Listed here are distance to the site's neighbours and change in volume per atom for 9 point defects in crystals that contain rhenium. The values were obtained from calculations with SevenNet-l3i5 in SevenNet 0.13.0.

```
crystal	crystal structure	defect	mean distance to neighbours (Å)	change in volume (%)
Re3MoO12	P4/mmm	N-doped, cell of 32 atoms	1.905	0.757
ReWO6	P4/mbm	Ta-doped, cell of 32 atoms	1.972	0.608
Sr2MgReO6	Fm-3m	F-doped, cell of 40 atoms	2.083	0.550
Re2N	P6_3/mmc	C-doped, cell of 24 atoms	2.182	0.166
ReO3	ReO3 type	Cl-doped, cell of 32 atoms	2.303	-0.019
Fe3Re	P6_3/mmc	16.7% Ti	2.562	0.169
ReMoTe2S2	Imm2	12.5% As	2.715	-0.950
ReMo3	P4/mmm	16.7% Ta	2.745	0.916
ReTe2	Pa-3	12.5% Bi	2.806	2.168
```

No consistent tendency links the distance to the site's neighbours to the change in volume per atom among the listed crystals.